# Results for crystals that contain oxygen: density and volume per atom

The table lists the density and volume per atom of 15 crystals that contain oxygen, which we calculate with PBE+U+D3(BJ) in the unnamed code. The mean atomic mass does not come from the calculations: it follows from the formula.

| crystal | structure | mean atomic mass (u) | density (g/cm³) | volume per atom (Å³) |
|---|---|---|---|---|
| GaInCu2O4 | P-3m1 | 47 | 6.183 | 12.6 |
| Cu3AgO2 | R-3m | 55 | 6.445 | 14.2 |
| HfTiO4 | I4_1md | 48 | 6.912 | 11.6 |
| HfO2 | P4_2/mnm | 70 | 9.181 | 12.7 |
| Zr3TiO8 | Pmm2 | 37 | 5.655 | 11.0 |
| AlInCu2O4 | P-3m1 | 42 | 5.753 | 12.0 |
| TiO2 | P4_2/mnm | 27 | 4.187 | 10.6 |
| Hf3TiO8 | Immm | 59 | 8.099 | 12.2 |
| WMoO4 | P-6m2 | 57 | 8.260 | 11.5 |
| HfTi3O8 | Immm | 38 | 5.616 | 11.1 |
| Mg3Zn2HgO6 | C2 | 42 | 5.409 | 12.8 |
| AgAu3O2 | R-3m | 122 | 11.413 | 17.7 |
| Na3AgO2 | R-3m | 35 | 2.984 | 19.4 |
| ScInCu2O4 | P-3m1 | 44 | 5.430 | 13.4 |
| Mg5ZnO6 | P4/mmm | 24 | 4.153 | 9.4 |

In most cases, a higher mean atomic mass goes with a higher density. Mg3Zn2HgO6 and Zr3TiO8 go against this tendency. The mean atomic mass of Mg3Zn2HgO6 is higher (42 u against 37 u), yet its density is lower (5.409 g/cm³ against 5.655 g/cm³). Mg3Zn2HgO6 is less dense than Zr3TiO8 despite its heavier atoms. The reason is the volume per atom, which is 12.8 Å³ for Mg3Zn2HgO6 and 11.0 Å³ for Zr3TiO8. Na3AgO2 gives the lowest density we find in this table, 2.984 g/cm³, while AgAu3O2 gives the highest density, 11.413 g/cm³.